The table below covers 9 crystals of space group Pm-3n that contain silicon. Its columns give the lattice parameter a and density. None of these values was measured. They come from PBE calculations in VASP. No calculation is behind the mean atomic mass. You can read it off the formula.

```
crystal  a (Å)  density (g/cm³)  mean atomic mass (u)
SiC       5.36              2.6                  20.0
Si3B      4.66              3.1                  23.8
Si        4.91              3.2                  28.1
Si3Ge     5.06              4.0                  39.2
Si3Sn     5.32              4.5                  50.7
MoSi3     4.82              5.3                  45.1
SiSe3     5.44              5.5                  66.2
SiAs3     5.32              5.6                  63.2
Mo3Si     4.91              8.9                  79.0
```

There is no clear link between the mean atomic mass and the lattice parameter a here. The largest lattice parameter a belongs to SiSe3 (5.44 Å). The smallest lattice parameter a belongs to Si3B (4.66 Å).